For this report I calculated the density of states near the Fermi level and work function of 6 films with (010) faces, using PBEsol in CP2K, and the results are gathered in the table below. Prior to the calculations reported here, each structure was relaxed with LDA.

```
crystal         crystal structure    film  DOS within 0.2 eV of the Fermi level (states/eV per atom)  work function (eV)
WMo2(010)                    Cmmm   6.6 Å                                                       0.82               5.120
TiSi2(010)                   Fddd  10.2 Å                                                       0.52               4.836
Si4Ge3C(010)                   Cm   7.3 Å                                                       0.21               4.866
CaSn(010)                    Cmcm   5.6 Å                                                       0.44               2.504
LiMg2Sn(010)                   Cm   8.1 Å                                                       0.22               3.834
RbKRe4As4(010)               C2/m   5.9 Å                                                       0.97               3.917
```

Of the crystals in the table, RbKRe4As4(010) has the highest density of states near the Fermi level (0.97 states/eV per atom) and Si4Ge3C(010) has the lowest density of states near the Fermi level (0.21 states/eV per atom). No clear trend links the density of states near the Fermi level to the work function in this set of results. TiSi2(010) (work function 4.836 eV) and Si4Ge3C(010) (work function 4.866 eV) are nearly identical in work function but not in density of states near the Fermi level, which is 0.52 states/eV per atom and 0.21 states/eV per atom respectively.